We calculated the densities of states near the Fermi level of 10 crystals of space group P-6m2. The method was LDA, and the program was FLEUR. Before these calculations, all structures had been relaxed with rev-vdW-DF2. The mean atomic mass is given for reference. It is obtained from the formula, not from the calculations.

| crystal | mean atomic mass (u) | DOS within 0.2 eV of the Fermi level (states/eV per atom) |
|---|---|---|
| TaMoTe4 | 131.2 | 0.549 |
| TaMoSe4 | 98.8 | 0.438 |
| MoSbI | 114.9 | 1.071 |
| NbSbBr | 98.2 | 0.691 |
| BeSiN2 | 16.3 | 0.116 |
| TaMoS4 | 67.5 | 0.394 |
| NbMoSe4 | 84.1 | 0.472 |
| PtMoSe4 | 101.2 | 0.560 |
| NbWS4 | 67.5 | 0.428 |
| RuWP2Br2 | 84.4 | 1.202 |

There is a tendency for mean atomic mass and density of states near the Fermi level to move in the same direction. Crystals with a higher mean atomic mass mostly show a higher density of states near the Fermi level. An example against the trend is TaMoTe4. Its mean atomic mass of 131.2 u exceeds the 84.4 u of RuWP2Br2. Its density of states near the Fermi level of 0.549 states/eV per atom is nonetheless lower than that of RuWP2Br2, which is 1.202 states/eV per atom. Consider TaMoS4 0.394 states/eV per atom, TaMoSe4 0.438 states/eV per atom, TaMoTe4 0.549 states/eV per atom. Here one element is replaced by the next one down its group, and the density of states near the Fermi level increases every time. The density of states near the Fermi level of RuWP2Br2 is the highest in this set, at 1.202 states/eV per atom. At the other end, BeSiN2 has a density of states near the Fermi level of 0.116 states/eV per atom. In mean atomic mass, NbMoSe4 and RuWP2Br2 are almost the same, with 84.1 u and 84.4 u. In density of states near the Fermi level, they differ markedly, with 0.472 states/eV per atom and 1.202 states/eV per atom.